### Tabulated longitudinal speed of sound, elastic constant C44 and lattice parameter a of crystals with the spinel structure

Listed below are 8 crystals with the spinel structure together with their longitudinal speed of sound, elastic constant C44 and lattice parameter a. These values were obtained from PET-OMAD-S calculations in UPET 0.3.1.

| crystal | longitudinal speed of sound (km/s) | C44 (GPa) | a (Å) |
|---|---|---|---|
| Rb2MoO4 | 3.8 | 14 | 10.2660 |
| Y2ZnSe4 | 4.1 | 24 | 11.3508 |
| Y2MgSe4 | 4.2 | 26 | 11.5368 |
| Lu2ZnS4 | 4.3 | 29 | 10.6824 |
| HgAl2Se4 | 4.3 | 53 | 10.8390 |
| Al2CdSe4 | 4.5 | 41 | 10.8143 |
| ZnAl2Se4 | 5.0 | 54 | 10.5517 |
| Li2MoO4 | 6.0 | 58 | 8.3927 |

In general, crystals with a higher longitudinal speed of sound also have a higher elastic constant C44, although the relation is not strict. One exception is Al2CdSe4, compared with HgAl2Se4. Although the longitudinal speed of sound of Al2CdSe4 is higher (4.5 km/s against 4.3 km/s), its elastic constant C44 (41 GPa) is lower than that of HgAl2Se4 (53 GPa). Of the crystals in the table, Li2MoO4 has the highest longitudinal speed of sound, at 6.0 km/s, and Rb2MoO4 has the lowest, at 3.8 km/s.